The mean nearest-neighbour distance and density of crystals that contain oxygen

For 18 crystals that contain oxygen I calculated the mean nearest-neighbour distance and density with SevenNet-l3i5+D3(BJ), using SevenNet 0.13.0, and the following table sets out the results. Unlike the other values, the mean atomic mass follows from the chemical formula and not from the calculations.

```json
[
  {"crystal": "LiSiBO4 (I-4)", "mean nearest-neighbour distance (Å)": 1.58, "density (g/cm³)": 2.75, "mean atomic mass (u)": 15.7},
  {"crystal": "ZnSnO3 (R3m)", "mean nearest-neighbour distance (Å)": 2.05, "density (g/cm³)": 6.37, "mean atomic mass (u)": 46.4},
  {"crystal": "TiO2 (P6_3/mmc)", "mean nearest-neighbour distance (Å)": 1.82, "density (g/cm³)": 1.80, "mean atomic mass (u)": 26.6},
  {"crystal": "ScAlO3 (R3)", "mean nearest-neighbour distance (Å)": 1.93, "density (g/cm³)": 3.96, "mean atomic mass (u)": 24.0},
  {"crystal": "Zn4SiGeO8 (I-4)", "mean nearest-neighbour distance (Å)": 1.79, "density (g/cm³)": 4.87, "mean atomic mass (u)": 35.0},
  {"crystal": "NbInGe2O8 (I-4m2)", "mean nearest-neighbour distance (Å)": 1.82, "density (g/cm³)": 5.67, "mean atomic mass (u)": 40.1},
  {"crystal": "BaSrZr2O6 (Imm2)", "mean nearest-neighbour distance (Å)": 2.21, "density (g/cm³)": 5.72, "mean atomic mass (u)": 50.3},
  {"crystal": "Si2GePbO8 (C2)", "mean nearest-neighbour distance (Å)": 1.69, "density (g/cm³)": 4.31, "mean atomic mass (u)": 38.7},
  {"crystal": "BaCaTi2O6 (R3m)", "mean nearest-neighbour distance (Å)": 2.03, "density (g/cm³)": 4.94, "mean atomic mass (u)": 36.9},
  {"crystal": "Ba3Nb2O8 (R-3m)", "mean nearest-neighbour distance (Å)": 2.05, "density (g/cm³)": 5.24, "mean atomic mass (u)": 55.8},
  {"crystal": "CdAs2O6 (P-31m)", "mean nearest-neighbour distance (Å)": 1.91, "density (g/cm³)": 5.83, "mean atomic mass (u)": 39.8},
  {"crystal": "Bi4Te4SO (P2/m)", "mean nearest-neighbour distance (Å)": 2.87, "density (g/cm³)": 8.17, "mean atomic mass (u)": 139.4},
  {"crystal": "SiGePb2O8 (Pm)", "mean nearest-neighbour distance (Å)": 1.93, "density (g/cm³)": 7.90, "mean atomic mass (u)": 53.6},
  {"crystal": "MgZn3O4 (Pmm2)", "mean nearest-neighbour distance (Å)": 1.98, "density (g/cm³)": 4.89, "mean atomic mass (u)": 35.6},
  {"crystal": "In2O3 (Pbcn)", "mean nearest-neighbour distance (Å)": 2.16, "density (g/cm³)": 7.30, "mean atomic mass (u)": 55.5},
  {"crystal": "Zr3GeO8 (I-42m)", "mean nearest-neighbour distance (Å)": 1.96, "density (g/cm³)": 5.86, "mean atomic mass (u)": 39.5},
  {"crystal": "Ca2ZrHfO6 (P4/mmm)", "mean nearest-neighbour distance (Å)": 2.22, "density (g/cm³)": 5.32, "mean atomic mass (u)": 44.6},
  {"crystal": "MgZnO2 (C2/m)", "mean nearest-neighbour distance (Å)": 2.12, "density (g/cm³)": 5.23, "mean atomic mass (u)": 30.4}
]
```

Broadly, I see mean atomic mass and density rising and falling together here, in the sense that a higher mean atomic mass tends to come with a higher density. Compare Ba3Nb2O8 and Zr3GeO8. The mean atomic mass is 55.8 u for Ba3Nb2O8 and 39.5 u for Zr3GeO8, the density 5.24 g/cm³ and 5.86 g/cm³. Here the crystal with the higher mean atomic mass has the lower density, contrary to the trend. Although the atoms of Ba3Nb2O8 are heavier, it is less dense than Zr3GeO8. The reason is that they take up more room, 17.70 Å³ per atom against 11.20 Å³. At one end of the range in density stands Bi4Te4SO with 8.17 g/cm³, at the other TiO2 with 1.80 g/cm³.